This table covers 17 films that contain iron. For each of them it gives the mean nearest-neighbour distance and surface energy. The values come from EAM calculations run in LAMMPS 22 Jul 2025.

| crystal | crystal structure | film | mean nearest-neighbour distance (Å) | surface energy (J/m²) |
|---|---|---|---|---|
| Fe2CoCu(110) | Pmmm | 6.2 Å | 2.4907 | 1.50 |
| FeCu3(110) | P4/mmm | 5.4 Å | 2.5258 | 1.55 |
| FeNi3(100) | Pmmn | 4.1 Å | 2.4219 | 1.57 |
| Fe3Co(110) | Fm-3m | 4.0 Å | 2.4245 | 1.61 |
| Fe3Ni(010) | Cmmm | 5.8 Å | 2.4312 | 1.61 |
| Fe2CoNi(110) | Pmmm | 4.0 Å | 2.4113 | 1.65 |
| FeCu(11-20) | R-3m | 4.9 Å | 2.4901 | 1.70 |
| Fe2CoPd(110) | P4/mmm | 5.7 Å | 2.4718 | 1.74 |
| FeNi(10-11) | R-3m | 8.5 Å | 2.4819 | 1.74 |
| FeNi2(110) | I4/mmm | 7.1 Å | 2.4878 | 1.76 |
| FeCo(010) | Cmmm | 6.0 Å | 2.4302 | 1.78 |
| FeNiCu(11-20) | P3m1 | 3.7 Å | 2.4623 | 1.84 |
| Fe2Co(100) | Fmmm | 4.2 Å | 2.4316 | 1.90 |
| Fe3Ni2(001) | C2/m | 11.0 Å | 2.4405 | 1.94 |
| Fe2Co5(100) | C2/m | 8.1 Å | 2.4920 | 1.98 |
| FeCo2(001) | I4/mmm | 21.3 Å | 2.4953 | 2.00 |
| FeCoNi(100) | I4mm | 6.1 Å | 2.4728 | 2.02 |

No clear tendency links the mean nearest-neighbour distance to the surface energy here. Sorted by mean nearest-neighbour distance, the table starts with Fe2CoNi(110) at 2.4113 Å. It ends with FeCu3(110) at 2.5258 Å.